# Crystals of two elements, calculated density of states near the Fermi level and Fermi velocity

Calculated values (LDA+SOC, GPAW) of the density of states near the Fermi level and Fermi velocity for 9 crystals of two elements follow. The crystal structures were relaxed beforehand with r2SCAN. The mean atomic mass column follows directly from each formula.

| crystal | DOS within 0.2 eV of the Fermi level (states/eV per atom) | mean atomic mass (u) | mean Fermi velocity (×10⁵ m/s) |
|---|---|---|---|
| NbRe3 (Cmmm) | 1.0 | 162.9 | 4.782 |
| RuW (P4/nmm) | 1.2 | 142.5 | 3.853 |
| Hf2Cu (I4/mmm) | 0.5 | 140.2 | 3.830 |
| NbW (Cmmm) | 0.6 | 138.4 | 7.539 |
| NiW (P4/mmm) | 0.9 | 121.3 | 4.010 |
| ZnAg (CsCl type) | 0.2 | 86.6 | 14.081 |
| LiGe (Immm) | 0.2 | 39.8 | 6.222 |
| YB2 (P6/mmm) | 0.3 | 36.8 | 6.038 |
| LiSi (Immm) | 0.2 | 17.5 | 6.376 |

The mean density of states near the Fermi level is 0.9 states/eV per atom among the 3 crystals that contain tungsten and 0.4 states/eV per atom among the rest. Crystals with a higher density of states near the Fermi level mostly have a higher mean atomic mass as well. Compare NiW with Hf2Cu: density of states near the Fermi level 0.9 states/eV per atom against 0.5 states/eV per atom, mean atomic mass 121.3 u against 140.2 u. The density of states near the Fermi level of NiW is higher, yet its mean atomic mass is lower.